**Table of sheets that contain lead with minimum direct gap, ionisation energy, mean nearest-neighbour distance and layer spacing**

Below are 6 sheets that contain lead with their minimum direct gap, ionisation energy, mean nearest-neighbour distance and layer spacing. All values are calculated: PBE+D3(BJ), run in GPAW.

| crystal | form | minimum direct gap (eV) | ionisation energy (eV) | mean nearest-neighbour distance (Å) | layer spacing (Å) |
|---|---|---|---|---|---|
| K2Pb3C3O9F2 | 2 layers | 3.1 | 5.10 | 1.7116 | 11.706 |
| PbI2 | parallel, I over I | 2.6 | 6.19 | 3.2407 | 7.881 |
| CdPbI4 | 2 layers | 2.5 | 6.09 | 3.0599 | 6.910 |
| ZnPbSe2 | 2 layers | 1.1 | 5.65 | 2.5921 | 7.942 |
| SnPbI6 | 2 layers | 0.8 | 6.06 | 2.9445 | 6.598 |
| GePbAs2 | 2 layers | 0.4 | 4.69 | 2.5825 | 6.455 |

Crystals with a higher ionisation energy mostly have a larger mean nearest-neighbour distance too. K2Pb3C3O9F2 and GePbAs2 go against this. K2Pb3C3O9F2 has the higher ionisation energy (5.10 eV against 4.69 eV), yet its mean nearest-neighbour distance is smaller: 1.7116 Å against 2.5825 Å. Averaged over the 3 crystals that contain iodine, the ionisation energy is 6.11 eV. For the others it is 5.15 eV. PbI2 has the highest ionisation energy in the table, 6.19 eV. GePbAs2 has the lowest, 4.69 eV.